## Electron affinity and minimum direct gap computed for films that contain chlorine

The table lists the electron affinity and minimum direct gap of 10 films that contain chlorine, calculated with HSE06 in VASP 6.6.1. Structure relaxation was done separately, with PBEsol, before these runs.

| crystal | crystal structure | film | electron affinity (eV) | minimum direct gap (eV) |
|---|---|---|---|---|
| Ge3Cl(111) | – | 10 Å, H-capped, Cl at the surface | 5.3 | 0.99 |
| CuCl(110) | zinc blende | 5.6 Å | 3.5 | 3.21 |
| CsAgCl2(001) | – | 14 Å, Ag at the surface | 4.3 | 3.76 |
| Li3ICl2(100) | I4/mmm | 7.8 Å | 1.7 | 4.21 |
| Sr2ICl3(010) | – | 13 Å, I at the surface | 2.4 | 4.94 |
| Na2AgCl3(001) | – | 8 Å, Na at the surface | 2.2 | 5.17 |
| LaCl3(0001) | P6_3/m | 6.5 Å | 2.2 | 5.54 |
| KNa2Cl3(010) | Immm | 11.8 Å | 1.2 | 6.23 |
| KCl(001) | rock salt | 12.5 Å | 1.0 | 6.24 |
| CsHClF(010) | Ima2 | 6.9 Å | 1.3 | 6.42 |

Compared pair by pair, the crystal whose electron affinity is larger usually has the smaller minimum direct gap. The tendency does not hold for Na2AgCl3(001) and Li3ICl2(100). Although Na2AgCl3(001) has a larger electron affinity (2.2 eV against 1.7 eV), its minimum direct gap of 5.17 eV is larger than the 4.21 eV of Li3ICl2(100). The electron affinity ranges from 1.0 eV for KCl(001) to 5.3 eV for Ge3Cl(111).